Crystals of space group R-3m that contain carbon: density and lattice parameter a

The table holds calculated density and lattice parameter a. It covers 6 crystals of space group R-3m that contain carbon. The calculations used PBE in ABINIT. The mass column needs no calculation. The formula fixes it.

```
crystal     mean atomic mass (u)  density (g/cm³)   a (Å)
Ti2C                          36            4.490  3.0861
Al4C3                         21            2.926  3.3560
Zr2Nb2MoC5                    52            7.416  3.2207
MgCN2                         16            2.389  3.3011
Ti4WC5                        44            7.064  3.0657
ZrHfC2                        73            9.517  3.3095
```

Rank the crystals by mean atomic mass. The ranking by density is exactly the same. The density ranges from 2.389 g/cm³ for MgCN2 to 9.517 g/cm³ for ZrHfC2. Expect PBE volumes to be slightly large and densities slightly low compared with measurement.